Density of states near the Fermi level and work function across a set of films with (010) faces

For 13 films with (010) faces, the density of states near the Fermi level and work function were calculated with optB88-vdW using VASP 6.6.1, and the results are collected in the following table. All structures entering these calculations had previously been relaxed with PBEsol.

```
crystal         crystal structure                     film  DOS within 0.2 eV of the Fermi level (states/eV per atom)  work function (eV)
TiTa(010)                    Cmmm                   13.7 Å                                                        1.7                4.78
Fe3Co5Ru2(010)                  –  10 Å, Ru at the surface                                                        1.3                5.32
FeCo(010)                       –  10 Å, Fe at the surface                                                        1.0                5.18
Nb2AsP(010)                  Imm2                    5.1 Å                                                        0.9                4.65
PtSi(010)                    Pnma                    3.6 Å                                                        0.6                5.28
CuIrGe2(010)                 Pnnm                    9.8 Å                                                        0.6                4.71
PtIrSi2(010)               P2_1/m                    7.1 Å                                                        0.5                5.11
AuPdSn8(010)                 C222                   11.5 Å                                                        0.4                4.24
PdPtGe2(010)               Pmc2_1                   18.4 Å                                                        0.4                4.97
Ni2SiGe(010)               Pmc2_1                   16.9 Å                                                        0.4                4.64
CuAuSn2(010)                 Pnnm                   14.6 Å                                                        0.4                4.54
Ta2VC3(010)                  Immm                    8.7 Å                                                        0.4                3.99
W3Si5Ge(010)                 Fmm2                   20.5 Å                                                        0.4                4.56
```

On the whole, the density of states near the Fermi level follows the work function, with crystals of larger work function mostly showing a higher density of states near the Fermi level. The trend does not hold for every pair. For PtSi(010) the work function is 5.28 eV, larger than the 4.78 eV of TiTa(010), but the density of states near the Fermi level of PtSi(010) is 0.6 states/eV per atom, which is lower than the 1.7 states/eV per atom found for TiTa(010).

At 5.32 eV, the work function of Fe3Co5Ru2(010) is largest among these crystals, and at 3.99 eV, that of Ta2VC3(010) is smallest. For Fe3Co5Ru2(010) and PtSi(010), the work function takes almost the same value (5.32 eV and 5.28 eV), whereas the density of states near the Fermi level clearly does not (1.3 states/eV per atom and 0.6 states/eV per atom). The 3 crystals that contain platinum have a mean work function of 5.12 eV, while the mean for the remaining crystals is 4.66 eV.